### Results for crystals that contain selenium: formation energy, band gap and volume per atom

The table lists the formation energy, band gap and volume per atom of 10 crystals that contain selenium, calculated with PBE+D3(BJ) in CP2K 2026.2. Unlike the other columns, the mean atomic mass was obtained from the formula alone.

```json
[
  {"crystal": "Hg6Te3SeS2", "structure": "P31m", "formation energy (eV/atom)": -0.1699, "mean atomic mass (u)": 144, "band gap (eV)": 0.000, "volume per atom (Å³)": 31.404},
  {"crystal": "MgInSe2I", "structure": "P2/m", "formation energy (eV/atom)": -0.6569, "mean atomic mass (u)": 85, "band gap (eV)": 0.512, "volume per atom (Å³)": 28.921},
  {"crystal": "GeSe2", "structure": "Ibam", "formation energy (eV/atom)": -0.1679, "mean atomic mass (u)": 77, "band gap (eV)": 0.543, "volume per atom (Å³)": 28.479},
  {"crystal": "Cd3Se2S", "structure": "Cc", "formation energy (eV/atom)": -0.6111, "mean atomic mass (u)": 88, "band gap (eV)": 0.701, "volume per atom (Å³)": 27.590},
  {"crystal": "Cd3SeS2", "structure": "Cm", "formation energy (eV/atom)": -0.6390, "mean atomic mass (u)": 80, "band gap (eV)": 0.823, "volume per atom (Å³)": 26.695},
  {"crystal": "K8SeO3", "structure": "Pm-3m", "formation energy (eV/atom)": -1.0775, "mean atomic mass (u)": 37, "band gap (eV)": 1.576, "volume per atom (Å³)": 25.201},
  {"crystal": "Ga2Se3", "structure": "Cc", "formation energy (eV/atom)": -0.5928, "mean atomic mass (u)": 75, "band gap (eV)": 0.995, "volume per atom (Å³)": 24.674},
  {"crystal": "GaAgSeS", "structure": "P3m1", "formation energy (eV/atom)": -0.1088, "mean atomic mass (u)": 72, "band gap (eV)": 0.000, "volume per atom (Å³)": 24.150},
  {"crystal": "In4SeS3", "structure": "Pm", "formation energy (eV/atom)": -0.6132, "mean atomic mass (u)": 79, "band gap (eV)": 0.592, "volume per atom (Å³)": 24.105},
  {"crystal": "Zn5TeSe2S2", "structure": "I-4m2", "formation energy (eV/atom)": -0.7059, "mean atomic mass (u)": 68, "band gap (eV)": 1.085, "volume per atom (Å³)": 22.533}
]
```

The calculated volume per atom was largest for Hg6Te3SeS2 (31.404 Å³) and smallest for Zn5TeSe2S2 (22.533 Å³). A higher mean atomic mass generally went together with a larger volume per atom. In4SeS3 was an exception when compared with K8SeO3. Its mean atomic mass was higher, 79 u against 37 u, and yet its volume per atom was smaller, 24.105 Å³ against 25.201 Å³.